### Crystals that contain antimony: calculated effective electron mass and band gap

This entry collects effective electron mass and band gap for 8 crystals that contain antimony. The values come from WC calculations carried out in Quantum ESPRESSO.

```
crystal                electron mass (mₑ)  band gap (eV)
KSbF6 (Fm-3m)                       1.190           5.30
NaSbF6 (Fm-3m)                      0.961           4.97
LiSbF6 (Fm-3m)                      1.058           4.77
TiCoSb (half-Heusler)               2.059           1.10
K3Sb (Fm-3m)                        0.124           0.88
TaFeSb (half-Heusler)               0.336           0.86
CaMg2Sb2 (P-3m1)                    0.296           0.71
InAlSb2 (P3m1)                      0.041           0.40
```

- KSbF6 has the largest band gap in the table, at 5.30 eV, while InAlSb2 has the smallest, at 0.40 eV.
- As a rule, though not always, a larger effective electron mass comes with a larger band gap.
- The tendency does not hold for TiCoSb and NaSbF6. Although TiCoSb has a larger effective electron mass (2.059 mₑ, against 0.961 mₑ for NaSbF6), its band gap of 1.10 eV is smaller than the 4.97 eV of NaSbF6.
- Averaged over the 3 crystals that contain fluorine, the band gap is 5.01 eV, compared with 0.79 eV for the others.